Table of lattice parameter a, elastic constant C13 and elastic constant C44 for crystals of space group R32 that contain gold

The table lists the lattice parameter a, elastic constant C13 and elastic constant C44 of 7 crystals of space group R32 that contain gold, calculated with PET-OMat-S in UPET 0.3.1.

```
crystal,a (Å),C13 (GPa),C44 (GPa)
ZnAu5,5.059,103.38,18.8
Au5Sb,5.243,109.12,22.1
Au5Bi,5.335,104.72,26.4
Ag2Au3Bi,5.347,88.03,31.3
Ag3Au2Bi,5.355,72.71,21.7
Co3Au3O8,7.885,106.07,37.9
Fe3Au3O8,8.004,134.56,49.1
```

On the whole, the lattice parameter a rises with the elastic constant C44, though not in every case. An exception is Au5Bi: its elastic constant C44 is higher than that of Ag3Au2Bi (26.4 GPa against 21.7 GPa), yet its lattice parameter a is smaller (5.335 Å against 5.355 Å). No crystal in the table exceeds the lattice parameter a of Fe3Au3O8 (8.004 Å), and none falls below that of ZnAu5 (5.059 Å).